UPET calculations with PET-OMAD-S provided the density and volume per atom of the 10 crystals that contain niobium in the table. The column of mean atomic mass depends only on the formula of each crystal, not on the calculations.

```
crystal      structure  density (g/cm³)  mean atomic mass (u)  volume per atom (Å³)
TaNb3BiAsP2       Pmm2             9.44                100.69                 17.71
Nb2V3Mo           R-3m             7.93                 72.43                 15.17
Nb2CN             C2/m             8.14                 52.96                 10.81
TiNbC2        I4_1/amd             6.53                 41.20                 10.47
TiNbGe4           Amm2             7.48                 71.88                 15.95
Nb2Ru3MoSi3       Amm2             8.69                 74.36                 14.22
NbPbC2           P-3m1             8.06                 81.03                 16.69
Nb2SnC        P6_3/mmc             8.45                 79.13                 15.55
NbIr6W           P-6m2            20.58                178.76                 14.43
Nb2TeC            Imm2             8.31                 81.36                 16.26
```

NbIr6W has the highest density in the table, 20.58 g/cm³. The lowest value, 6.53 g/cm³, belongs to TiNbC2. The mean atomic mass and the density tend to increase together across the table. Contrary to this tendency, the density of Nb2V3Mo (7.93 g/cm³) is lower than that of Nb2CN (8.14 g/cm³), even though the mean atomic mass of Nb2V3Mo (72.43 u) is higher than that of Nb2CN (52.96 u).